Density of states near the Fermi level, formation energy, volume per atom and density of crystals of space group Imm2 that contain carbon

This table covers 6 crystals of space group Imm2 that contain carbon. For each crystal it gives the density of states near the Fermi level, formation energy, volume per atom and density. The values come from calculations with r2SCAN in VASP.

| crystal | DOS within 0.2 eV of the Fermi level (states/eV per atom) | formation energy (eV/atom) | volume per atom (Å³) | density (g/cm³) |
|---|---|---|---|---|
| TiTa2W2C5 | 0.395 | −0.447 | 10.6 | 13.1 |
| Hf4NbC3N2 | 0.247 | −1.455 | 11.9 | 12.2 |
| ZrNb2CN2 | 0.315 | −1.279 | 11.4 | 7.7 |
| GeSnC | 0.304 | 0.599 | 17.4 | 6.5 |
| GeSn2C7 | 0.128 | 1.032 | 11.7 | 5.6 |
| Si4SnC | 0.113 | 0.356 | 18.5 | 3.6 |

Si4SnC has the largest volume per atom, with 18.5 Å³. TiTa2W2C5 has the smallest, with 10.6 Å³. The volume per atom and the density of states near the Fermi level tend to move in opposite directions. There may be exceptions. Compare GeSnC with GeSn2C7. GeSnC has a volume per atom of 17.4 Å³, GeSn2C7 one of 11.7 Å³. Still, GeSnC has a higher density of states near the Fermi level, with 0.304 states/eV per atom against 0.128 states/eV per atom. A similar volume per atom does not mean a similar density of states near the Fermi level. Hf4NbC3N2 and GeSn2C7 show this. Their volumes per atom are 11.9 Å³ and 11.7 Å³, their densities of states near the Fermi level 0.247 states/eV per atom and 0.128 states/eV per atom. Group the crystals by whether they contain tin. There are 3 that do, with a mean volume per atom of 15.9 Å³. The others have a mean volume per atom of 11.3 Å³.